# Calculated minimum direct gap and volume per atom of crystals of space group Cmc2_1

Using VASP at the PBE level, we obtain the minimum direct gap and volume per atom of 13 crystals of space group Cmc2_1, listed in the table. The formula fixes the mean atomic mass, so this column is not a calculated result. These calculations do not show whether all of these crystals can be made, and some of them exist only on paper.

```
crystal    minimum direct gap (eV)  mean atomic mass (u)  volume per atom (Å³)
CdPb2As2                      0.53                 135.3                 28.71
Si5Ge                         0.53                  35.5                 22.45
Cs2TeSe2                      0.84                 110.3                 41.43
Ga2InP3                       1.03                  57.9                 22.58
AlGa2P3                       1.62                  43.2                 20.85
Zn2CdS3                       1.66                  56.6                 21.98
Sc2HfGeO7                     1.81                  41.2                 12.14
Sc2ZrGeO7                     1.86                  33.3                 12.22
TaGaO4                        2.45                  52.4                 12.97
Zr3N2O3                       2.85                  43.7                 14.57
Sc2TiGeO7                     3.21                  29.3                 11.25
Li2SiO3                       5.45                  15.0                 10.11
LiSi2N3                       5.57                  17.5                  9.89
```

The volume per atom and the minimum direct gap tend to run in opposite directions: where the volume per atom is larger, the minimum direct gap is usually smaller. A comparison of Zr3N2O3 and Sc2HfGeO7 runs against this tendency. Zr3N2O3 has the larger volume per atom of the two (14.57 Å³ against 12.14 Å³), while its minimum direct gap (2.85 eV) is larger than that of Sc2HfGeO7 (1.81 eV).